## Volume per atom and minimum direct gap in a set of crystals of four elements

Here we have calculated the volume per atom and minimum direct gap for 9 crystals of four elements, using r2SCAN+D3(BJ) as the method and the unnamed code as the program, and collected the results in a table. The mean atomic mass in the table is not a result of the calculations. It follows directly from the chemical formula.

```
crystal             volume per atom (Å³)  mean atomic mass (u)  minimum direct gap (eV)
Zn5Te2Se2S (R3m)                  23.936                    77                      0.9
Zr2Hf3Se7S3 (P3m1)                24.460                    91                      1.3
ZnCu2SiS4 (Pmn2_1)                17.611                    44                      1.9
AlGa2BN4 (Pmm2)                   12.019                    29                      2.7
ZrHf3Se3S5 (Cm)                   23.624                    85                      0.9
PtSnSe2S2 (Pm)                    22.206                    89                      1.4
H25C23NO4 (P-1)                    9.239                     7                      2.0
Sr2CaMoO6 (I4/m)                  13.612                    41                      2.8
LaScAl2O6 (P-3m1)                 11.742                    33                      4.2
```

In most cases, the crystal with the larger volume per atom of a pair is also the one whose minimum direct gap is smaller, so one property tends to fall as the other rises. Not every pair follows the trend, however. Sr2CaMoO6 has a larger volume per atom than H25C23NO4, with 13.612 Å³ compared with 9.239 Å³, but its minimum direct gap of 2.8 eV is larger than the 2.0 eV of H25C23NO4. If we separate the crystals that contain sulfur from the others, we find a mean minimum direct gap of 1.3 eV for these 5 and 2.9 eV for the remaining ones.